Comparison of crystals of space group Cm by effective electron mass, density and mean nearest-neighbour distance

We calculated the effective electron mass, density and mean nearest-neighbour distance for 12 crystals of space group Cm using PBE in VASP, and the results are gathered in the table. The mean atomic mass in the table is taken from the formula, not from the calculations. Not every crystal here has been made, and these calculations cannot tell which ones can be. Some exist only on paper.

| crystal | electron mass (mₑ) | mean atomic mass (u) | density (g/cm³) | mean nearest-neighbour distance (Å) |
|---|---|---|---|---|
| GaIn3P4 | 0.06 | 67.3 | 4.5 | 2.48 |
| MgZn3O4 | 0.20 | 35.6 | 4.8 | 1.99 |
| Al8In2As5P5 | 0.35 | 48.7 | 3.5 | 2.43 |
| AlGaIn2S6 | 0.17 | 51.9 | 4.0 | 2.41 |
| GaAl3N4 | 0.27 | 25.8 | 3.9 | 1.91 |
| MgZn5Se6 | 0.11 | 68.8 | 4.7 | 2.49 |
| ScZn2Al3O8 | 0.36 | 27.5 | 4.3 | 1.92 |
| Al3Ga2Sb5 | 0.04 | 82.9 | 4.6 | 2.69 |
| Al2Ga3InN6 | 0.19 | 38.5 | 5.3 | 1.94 |
| Al5SbAs3P3 | 0.45 | 47.9 | 3.5 | 2.43 |
| Al2GaIn3N6 | 0.12 | 46.0 | 5.7 | 2.00 |
| Ga3AlN4 | 0.20 | 36.5 | 5.3 | 1.94 |

- As a rough rule in this set, the larger the effective electron mass, the lower the mean atomic mass, with some pairs breaking the pattern.
- The trend does not hold for Al5SbAs3P3 compared with MgZn3O4. Although Al5SbAs3P3 has the larger effective electron mass, 0.45 mₑ against 0.20 mₑ, its mean atomic mass of 47.9 u is higher than the 35.6 u of MgZn3O4.
- A mean effective electron mass of 0.15 mₑ is found for the 7 crystals that contain gallium, against 0.29 mₑ for the remaining ones.
- The effective electron mass spans a range from 0.04 mₑ for Al3Ga2Sb5 up to 0.45 mₑ for Al5SbAs3P3, which mark the smallest and largest values in the set.